We report the surface energy and band gap of 12 films with (110) faces that contain selenium, calculated at the r2SCAN level with VASP 6.6.1.

```
crystal,crystal structure,film,surface energy (J/m²),band gap (eV)
LaSe(110),rock salt,12.8 Å,0.941,0.00
NaLuSeS(110),I4_1md,11.9 Å,0.751,2.53
PdAsSe(110),P2_13,12.9 Å,0.750,0.00
MgSe(110),zinc blende,6.3 Å,0.568,3.17
BeSe(110),zinc blende,20.1 Å,0.562,2.81
Li2Se(110),antifluorite,12.8 Å,0.506,3.71
ZnSe(110),zinc blende,6.0 Å,0.457,2.45
Na2Se(110),antifluorite,4.8 Å,0.373,2.65
SnSe(110),rock salt,18.9 Å,0.311,0.00
CdSe(110),zinc blende,4.3 Å,0.308,2.27
HgSe(110),zinc blende,6.5 Å,0.217,0.91
Pb2SeS(110),P4/mmm,6.0 Å,0.150,1.90
```

No clear trend links the band gap to the surface energy within this table.